## Density, formation energy and mean nearest-neighbour distance for a set of crystals of four elements

For this exercise I calculated the density, formation energy and mean nearest-neighbour distance of 9 crystals of four elements with PET-MAD-S 1.6, running UPET 0.3.1, and collected the results in the table below. The formula alone fixes the mean atomic mass, so this column does not depend on the calculations.

```
crystal,density (g/cm³),formation energy (eV/atom),mean nearest-neighbour distance (Å),mean atomic mass (u)
Cs4Hg2Te3S (Pm),4.9,-0.9739,3.0181,135
Hg2SnTeSe2 (Imm2),8.4,-0.2061,2.8771,134
Ag2Au2PdSb (P-4m2),11.0,0.1502,2.7676,140
In8SbAsP6 (Cm),5.0,-0.3365,2.5726,81
GaIn2BiP2 (P3m1),5.7,-0.2420,2.5180,95
Al2In4As3N3 (P3m1),5.5,-0.2026,2.2128,65
Sc2AlBN4 (R3m),4.2,-1.0407,2.0486,23
Al3GaIn2N6 (Cm),5.3,-0.9141,1.9400,39
AlIn2PN4 (Pm),5.1,-0.4768,1.8238,43
```

Of all entries, Ag2Au2PdSb has the highest formation energy, at 0.1502 eV/atom, and Sc2AlBN4 the lowest, at -1.0407 eV/atom. I see a tendency for formation energy and density to go up together, with some exceptions. There are exceptions, such as In8SbAsP6 and Al3GaIn2N6: In8SbAsP6 has the higher formation energy (-0.3365 eV/atom against -0.9141 eV/atom), yet its density is lower (5.0 g/cm³ against 5.3 g/cm³). Compare Hg2SnTeSe2 and Al2In4As3N3: almost equal in formation energy, at -0.2061 eV/atom and -0.2026 eV/atom, yet far apart in density, at 8.4 g/cm³ and 5.5 g/cm³.